Here are defect formation energy and maximum shift of a host atom for 10 point defects in crystals that contain cadmium. Every value was calculated with PBE, using Quantum ESPRESSO 7.5.

| crystal | crystal structure | defect | defect formation energy (eV) | max. shift of a host atom (Å) |
|---|---|---|---|---|
| Zn2Cd3SeS4 | R3m | S vacancy (site 3 of 4), cell of 29 atoms | 3.1 | 0.746 |
| Mg2Cd2SeS3 | Cmmm | O interstitial, −1% biaxial strain in the (010) plane, cell of 33 atoms | -0.8 | 0.695 |
| Ga2CdO4 | spinel | H interstitial, cell of 29 atoms | 1.4 | 0.444 |
| Zn2CdO3 | P3m1 | O vacancy (site 1 of 6), cell of 35 atoms | 1.9 | 0.298 |
| Zn3CdO4 | P3m1 | Zn-on-Cd antisite, cell of 32 atoms | -1.1 | 0.230 |
| Li4In2CdPd | R3m | Cd vacancy, cell of 31 atoms | 0.9 | 0.181 |
| CdCuSb | half-Heusler | Cd-on-Cu antisite, cell of 24 atoms | 0.6 | 0.153 |
| MgZnCdO3 | P-3m1 | O vacancy (next to 6 Mg), cell of 47 atoms | 5.6 | 0.101 |
| CdO | rock salt | O vacancy, cell of 31 atoms | 2.5 | 0.020 |
| Cs4CdHgTe2 | R-3m | Hg-on-Cd antisite, −2% biaxial strain in the (0001) plane, cell of 32 atoms | -0.6 | 0.012 |

The O vacancy in MgZnCdO3 has the highest defect formation energy here (5.6 eV), and the Zn-on-Cd antisite in Zn3CdO4 the lowest (-1.1 eV). Comparing maximum shift of a host atom with defect formation energy across the table, I don't see a clear pattern. All defects here are neutral, with energies given for atoms exchanged with the pure elements.